# Calculated density, maximum zone-centre phonon frequency without LO shift and formation energy of crystals that contain bismuth

For 10 crystals that contain bismuth, we calculated the density, maximum zone-centre phonon frequency without LO shift and formation energy with SevenNet-0 as implemented in SevenNet.

```
crystal,density (g/cm³),"max. phonon at Γ, no LO shift (cm⁻¹)",formation energy (eV/atom)
LaAl2BiO6 (R32),7.459,712.53,-2.714
ScSn2BiO6 (Amm2),6.182,580.57,-1.644
Sr3Bi4 (Fdd2),7.039,87.67,-0.731
La4BiSb (I4mm),7.289,106.65,-0.834
Ni3Sn2Bi2 (Cm),9.963,180.15,-0.128
Li3Al2Bi2 (C2/m),4.983,333.96,-0.218
MgInBi (P4/nmm),6.477,162.40,-0.099
Sr2NbBiO6 (P4/mmm),6.098,698.75,-2.266
KLiBi2O6 (R3m),5.938,559.45,-0.973
Ca2NbBiO6 (Amm2),3.589,811.19,-2.414
```

The formation energy mostly decreases as the maximum zone-centre phonon frequency without LO shift increases, so a higher maximum zone-centre phonon frequency without LO shift usually means a lower formation energy. A departure from this pattern appears for Ni3Sn2Bi2 and Sr3Bi4. The maximum zone-centre phonon frequency without LO shift is higher for Ni3Sn2Bi2 (180.15 cm⁻¹) than for Sr3Bi4 (87.67 cm⁻¹), yet the formation energy is higher for Ni3Sn2Bi2 (−0.128 eV/atom) than for Sr3Bi4 (−0.731 eV/atom). Of all crystals listed, MgInBi has the highest formation energy (−0.099 eV/atom), while LaAl2BiO6 has the lowest formation energy (−2.714 eV/atom).